Calculated transverse speed of sound, mean nearest-neighbour distance and longitudinal speed of sound of crystals of space group Cm that contain sulfur

Below are PET-MAD-S 1.6+D3(BJ) values of transverse speed of sound, mean nearest-neighbour distance and longitudinal speed of sound for 6 crystals of space group Cm that contain sulfur, all calculated with UPET.

\begin{tabular}{lrrr}
\hline
crystal & transverse speed of sound (km/s) & mean nearest-neighbour distance (Å) & longitudinal speed of sound (km/s) \\
\hline
BeCu2SiSeS3 & 3.2 & 2.177 & 5.88 \\
ZnCu2SiSeS3 & 2.7 & 2.217 & 5.27 \\
Mg3CdSe2S2 & 2.3 & 2.480 & 4.80 \\
CaCu2SiSeS3 & 2.1 & 2.257 & 4.74 \\
Mg5PbSe3S3 & 1.8 & 2.494 & 4.20 \\
Bi2Sb2Te2Se3S & 1.6 & 2.817 & 2.89 \\
\hline
\end{tabular}

Bi2Sb2Te2Se3S sits at the bottom of the longitudinal speed of sound range with 2.89 km/s, and BeCu2SiSeS3 at the top with 5.88 km/s. In this set, longitudinal speed of sound and transverse speed of sound rank the crystals identically. Grouping the crystals by whether they contain silicon gives a mean longitudinal speed of sound of 5.30 km/s for the 3 that do and 3.96 km/s for the others.